# Crystals that contain oxygen and their calculated volume per atom and density

In a series of UPET 0.3.1 calculations with PET-MAD-S 1.6, the volume per atom and density were determined for 11 crystals that contain oxygen, and the table summarizes the outcome. The mean atomic mass listed for each crystal follows from its formula alone and does not come from the calculations.

```
crystal             volume per atom (Å³)  density (g/cm³)  mean atomic mass (u)
SiGeN2O (Cm)                        12.7              3.8                    29
CrW2MoO12 (Amm2)                    14.0              5.3                    44
HfGeO4 (I4_1/a)                     10.3              8.5                    53
MgCdW2O8 (P2)                       11.7              7.5                    53
Sc2ZnSiO6 (I4/m)                     9.7              4.8                    28
MgHfSi2O7 (C2)                      11.4              4.9                    34
NbAlPb2O6 (P4/mmm)                  12.2              8.6                    63
La2ScTaO7 (Cmmm)                    14.2              6.6                    56
TiNbO4 (Pmn2_1)                     11.1              5.1                    34
VMoO5 (I4mm)                        16.3              3.3                    32
Sr2SnO4 (I4/mmm)                    14.9              5.7                    51
```

The volume per atom spans a range from 9.7 Å³ for Sc2ZnSiO6 up to 16.3 Å³ for VMoO5. Comparing the mean atomic mass with the volume per atom, we find no consistent pattern in these data. Splitting the table into the 3 crystals that contain silicon and the rest, we obtain mean volume per atom values of 11.3 Å³ and 13.1 Å³, respectively. These results say nothing about whether all of the crystals can be made, and some of them have so far existed only on paper.